**Computed defect formation energy and outward shift of the neighbours across point defects in crystals that contain arsenic**

Below are the defect formation energy and outward shift of the neighbours for 9 point defects in crystals that contain arsenic, calculated with PET-OMat-S as implemented in UPET.

```
crystal,crystal structure,defect,defect formation energy (eV),mean outward shift of neighbours (Å)
TaNb3AsP3,Cm,"P vacancy (site 3 of 3), cell of 23 atoms",4.1,0.023
In6As5P,Cm,"P-on-As antisite (site 1 of 5), cell of 24 atoms",0.0,-0.060
In4Sb3As,P-43m,"As-on-In antisite, cell of 32 atoms",1.1,-0.035
Al2In2As3P,R3m,"In-on-P antisite, cell of 32 atoms",2.2,0.182
CaMgAsBr,Pmm2,"As vacancy, cell of 31 atoms",2.8,-0.264
AlGa4As4P,Cm,"Ga vacancy (site 4 of 4), cell of 29 atoms",3.6,-0.142
Ga3AlAs4,Pmm2,"As vacancy (next to 4 Ga), cell of 31 atoms",3.0,-0.096
Al6SbAs3P2,Cm,"Sb-on-Al antisite (site 2 of 4), cell of 36 atoms",2.3,0.240
In3SbAs2,P3m1,"In-on-Sb antisite, cell of 24 atoms",1.1,0.019
```

The defect formation energy spans from 0.0 eV for the P-on-As antisite in In6As5P up to 4.1 eV for the P vacancy in TaNb3AsP3. There is no obvious connection between the defect formation energy and the outward shift of the neighbours across these crystals. Averaged over the 4 entries that contain indium, the defect formation energy is 1.1 eV, while the remaining crystals average 3.2 eV.

All defects here are neutral, with energies given for atoms exchanged with the pure elements.